Crystals that contain chromium, calculated formation energy and net spin moment per atom

The table lists the formation energy and net spin moment per atom of 8 crystals that contain chromium, calculated with rVV10 in VASP.

| crystal | structure | formation energy (eV/atom) | net moment per atom (μB) |
|---|---|---|---|
| CrSiTe3 | R-3 | -0.12 | 0.60 |
| VCrTe4 | P-3m1 | -0.18 | 0.61 |
| CrCuBr4 | P2/m | -0.81 | 0.50 |
| CrGaS2Br2 | Pmm2 | -0.85 | 0.50 |
| CrCoCuS4 | P222 | -0.51 | 0.28 |
| CrCoS2Br2 | Pmm2 | -0.72 | 0.50 |
| VCr2Te4Se2 | C2/m | -0.27 | 0.65 |
| CrPS3 | C2/m | -0.46 | 0.56 |

Where the net spin moment per atom is larger, the formation energy is mostly higher too. The tendency fails for CrCuBr4 and CrCoCuS4. Although CrCuBr4 has the larger net spin moment per atom (0.50 μB against 0.28 μB), its formation energy is lower (-0.81 eV/atom against -0.51 eV/atom). Likewise, VCr2Te4Se2 and CrSiTe3 do not follow the trend. Of the two, VCr2Te4Se2 has the larger net spin moment per atom (0.65 μB against 0.60 μB), while its formation energy, -0.27 eV/atom, is lower than the -0.12 eV/atom of CrSiTe3. The 3 crystals that contain bromine have a mean formation energy of -0.79 eV/atom, the others one of -0.31 eV/atom.